Table of mean nearest-neighbour distance, density, maximum zone-centre phonon frequency without LO shift and Young's modulus for a set of crystals of three elements

For 7 crystals of three elements, the mean nearest-neighbour distance, density, maximum zone-centre phonon frequency without LO shift and Young's modulus have been calculated with PET-OMat-S, using UPET. The results are collected in the table below.

| crystal | structure | mean nearest-neighbour distance (Å) | density (g/cm³) | max. phonon at Γ, no LO shift (cm⁻¹) | Young's modulus (GPa) |
|---|---|---|---|---|---|
| ScNbC2 | R-3m | 2.2633 | 5.7 | 672.7 | 388 |
| Zr3HfN4 | P-6m2 | 2.2877 | 8.8 | 622.7 | 350 |
| HfTa3C4 | P4/mmm | 2.2431 | 13.9 | 621.7 | 462 |
| MnCu7Sb4 | Amm2 | 2.6210 | 8.2 | 227.2 | 95 |
| AlGa4As5 | I-4 | 2.4865 | 4.8 | 333.7 | 97 |
| YbMnO2 | R-3m | 2.3129 | 8.7 | 335.5 | 121 |
| AlCoCu | Imma | 2.4870 | 6.5 | 407.0 | 143 |

Where the maximum zone-centre phonon frequency without LO shift is higher, the Young's modulus is usually higher too. ScNbC2 and HfTa3C4 form an exception: the higher maximum zone-centre phonon frequency without LO shift belongs to ScNbC2 (672.7 cm⁻¹, compared with 621.7 cm⁻¹), whereas its Young's modulus (388 GPa) is lower than that of HfTa3C4 (462 GPa). At the upper end of the range, HfTa3C4 reaches a Young's modulus of 462 GPa. At the lower end stands MnCu7Sb4, with 95 GPa.